Below are elastic constant C12, heat capacity at 300 K and longitudinal speed of sound of 8 crystals that contain silver. All values were calculated in UPET with PET-OMAD-S.

```
crystal              C12 (GPa)  isobaric heat capacity at 300 K (J/(K·mol of atoms))  longitudinal speed of sound (km/s)
AgInTe2 (R-3m)              38                                                  25.6                               3.293
AlAg (I4_1/amd)             89                                                  25.2                               4.261
LaAgSb2 (P4/nmm)            58                                                  25.1                               3.620
NaAg2 (cubic Laves)         44                                                  24.9                               3.637
AgRu3 (P4/mmm)             138                                                  24.2                               5.709
AgIr3 (P4/mmm)             127                                                  24.2                               4.713
Al3Ag (P-6m2)               73                                                  23.9                               5.099
LiAg (CsCl type)            46                                                  23.6                               3.254
```

A higher elastic constant C12 tends to go with a higher longitudinal speed of sound, with some exceptions. Compared with Al3Ag, AlAg has the higher elastic constant C12 (89 GPa against 73 GPa), yet its longitudinal speed of sound of 4.261 km/s is lower than the 5.099 km/s of Al3Ag. The longitudinal speed of sound ranges from 3.254 km/s for LiAg to 5.709 km/s for AgRu3.